So far, 14 crystals that contain titanium have been calculated with GLLB-SC in GPAW, and their band gaps are listed in the table. Before these calculations, all structures were relaxed with PBEsol. The column of mean atomic masses follows from each formula and needs no calculation.

| crystal | structure | mean atomic mass (u) | band gap (eV) |
|---|---|---|---|
| TiGeO4 | P6_3 | 31 | 6.9 |
| SrY2TiO6 | R32 | 41 | 4.4 |
| Sr2ZrTiO6 | P4/mcc | 41 | 5.0 |
| TiZn2SnO6 | R3 | 39 | 4.8 |
| TiWO5 | Pm | 45 | 2.8 |
| ZrTiPb2O6 | I4mm | 65 | 4.0 |
| TiSnS4 | I-4 | 49 | 2.0 |
| TiSn3S8 | R-3m | 55 | 1.3 |
| HfTiO4 | Pc | 48 | 4.6 |
| CaTi2PbO6 | Pmm2 | 44 | 4.2 |
| ZrTi3O8 | I-42m | 30 | 4.6 |
| ZrTiO4 | I4_1/a | 34 | 5.6 |
| ZrTiO4 | P2/c | 34 | 5.3 |
| HfTi2GeO8 | P3 | 40 | 6.1 |

- In general, the band gap is smaller where the mean atomic mass is higher, with some exceptions.
- The trend does not hold for HfTi2GeO8 and ZrTi3O8. Although HfTi2GeO8 has the higher mean atomic mass (40 u against 30 u), its band gap is larger: 6.1 eV against 4.6 eV.
- Among these crystals, TiGeO4 has the largest band gap (6.9 eV) and TiSn3S8 the smallest (1.3 eV).
- On average, the band gap comes to 2.7 eV for the 3 crystals that contain tin, against 4.9 eV for the rest.